**Computed density, Young's modulus, mean nearest-neighbour distance and minimum optical phonon frequency for crystals that contain oxygen**

Let me start with what is in the table: 10 crystals that contain oxygen and their density, Young's modulus, mean nearest-neighbour distance and minimum optical phonon frequency, each value from a MACE calculation with MACE-MPA-0.

```
crystal	structure	density (g/cm³)	Young's modulus (GPa)	mean nearest-neighbour distance (Å)	min. optical phonon at Γ (cm⁻¹)
ZrSiO4	Cmmm	4.809	298.78	1.8559	143
Li4MgCdO4	C2/m	3.322	103.31	1.9979	74
Ca2MgZn2O5	R3m	3.565	55.48	2.0507	32
Ca2TiReO6	Fm-3m	5.616	185.97	2.1189	-192
BaZrO3	cubic perovskite	5.955	215.46	2.3045	93
TiNbV2O8	P2/m	4.615	167.93	1.9810	-372
BaSr2Sn3O9	P-3m1	6.363	200.80	2.2230	-123
TiNbO4	P4/mmm	5.556	159.97	2.1458	-235
YBO3	cubic perovskite	5.715	364.62	1.8956	-654
Zr3HfSi4O4	I4mm	6.540	250.67	2.2636	83
```

- Of all the crystals here, ZrSiO4 gives the highest minimum optical phonon frequency, 143 cm⁻¹, and YBO3 the lowest minimum optical phonon frequency, −654 cm⁻¹.
- There is no obvious connection in this table between the mean nearest-neighbour distance of a crystal and its minimum optical phonon frequency.
- Look at Li4MgCdO4 and TiNbV2O8. Their mean nearest-neighbour distance is nearly the same (1.9979 Å, 1.9810 Å), but the minimum optical phonon frequency is not: 74 cm⁻¹ for Li4MgCdO4, −372 cm⁻¹ for TiNbV2O8.
- Averaging the minimum optical phonon frequency over the 3 crystals that contain zirconium gives 106 cm⁻¹. Over the others it gives −210 cm⁻¹.

One thing to keep in mind with this table: the negative frequencies aren't really negative. They're imaginary frequencies written with a minus sign, and an imaginary frequency means the structure isn't stable as it stands. So keep in mind that some of these crystals exist only on paper. Calculations of this kind cannot say whether all of them can be made.